**Calculated mean nearest-neighbour distance and density of crystals of three elements**

Listed below are the mean nearest-neighbour distance and density of 13 crystals of three elements, as obtained from calculations at the GFN1-xTB level with tblite. The mean atomic mass requires no calculation of the kind reported here, since it is fixed by the chemical formula.

| crystal | mean nearest-neighbour distance (Å) | mean atomic mass (u) | density (g/cm³) |
|---|---|---|---|
| In8SbP7 (Cm) | 2.591 | 78.57 | 4.764 |
| WMoSe4 (P-3m1) | 2.547 | 99.28 | 8.531 |
| SiGe5Sn2 (Ima2) | 2.506 | 78.58 | 5.057 |
| SiGeSn (Imma) | 2.505 | 73.14 | 4.649 |
| Ga6InAs7 (R3m) | 2.487 | 75.54 | 5.191 |
| Ga5InAs6 (P31m) | 2.484 | 76.08 | 5.236 |
| W2SeS3 (P-6m2) | 2.442 | 90.47 | 8.611 |
| GaAl3As4 (Cm) | 2.426 | 56.29 | 4.204 |
| Al5GaAs6 (P3m1) | 2.420 | 54.51 | 4.106 |
| ZnCo3Si5 (P3m1) | 2.370 | 42.51 | 5.045 |
| Si2Ge5C (P-42m) | 2.287 | 53.92 | 4.313 |
| AlB7P8 (Imm2) | 1.919 | 21.90 | 2.205 |
| Si6GeC5 (Pm) | 1.917 | 25.10 | 3.158 |

Crystals with a higher mean atomic mass tend to have a larger mean nearest-neighbour distance as well, although the trend is not without exceptions. One departure from the trend concerns W2SeS3 and SiGeSn. With 90.47 u against 73.14 u, W2SeS3 has the higher mean atomic mass, but its mean nearest-neighbour distance (2.442 Å) is smaller than that of SiGeSn (2.505 Å).